This table holds calculated values for 10 point defects in crystals that contain nickel. It gives their maximum shift of a host atom and density of states near the Fermi level. PBE in Quantum ESPRESSO was used.

\begin{tabular}{lrrrr}
\hline
crystal & crystal structure & defect & max. shift of a host atom (Å) & DOS within 0.4 eV of the Fermi level (states/eV per atom) \\
\hline
NiSi2 & fluorite & Ni-on-Si antisite, cell of 24 atoms & 0.117 & 0.332 \\
Co3NiSi4 & R3 & Ni vacancy, cell of 31 atoms & 0.103 & 0.363 \\
TiTaNi4 & F-43m & Ti vacancy, cell of 23 atoms & 0.325 & 1.111 \\
Ni3N & P6\_322 & N interstitial, cell of 25 atoms & 0.268 & 0.619 \\
TiNiCu & I4mm & Ni vacancy, cell of 26 atoms & 0.035 & 0.567 \\
AlGaNi2 & Heusler & Al-on-Ni antisite, cell of 32 atoms & 0.115 & 0.393 \\
Ti2Ni & antifluorite & Ni-on-Ti antisite, cell of 24 atoms & 0.225 & 1.476 \\
Al3Ni2 & P-3m1 & Al vacancy (6-fold site), cell of 29 atoms & 0.061 & 0.351 \\
Al6NiRh2Ru3 & Immm & Al-on-Ru antisite (8-fold site), cell of 24 atoms & 0.126 & 0.293 \\
Ni & fcc & Ni vacancy, cell of 26 atoms & 0.028 & 1.537 \\
\hline
\end{tabular}

The density of states near the Fermi level varies without a clear pattern as the maximum shift of a host atom changes. The largest value of the maximum shift of a host atom is 0.325 Å, for the Ti vacancy in TiTaNi4. The smallest is 0.028 Å, for the Ni vacancy in Ni.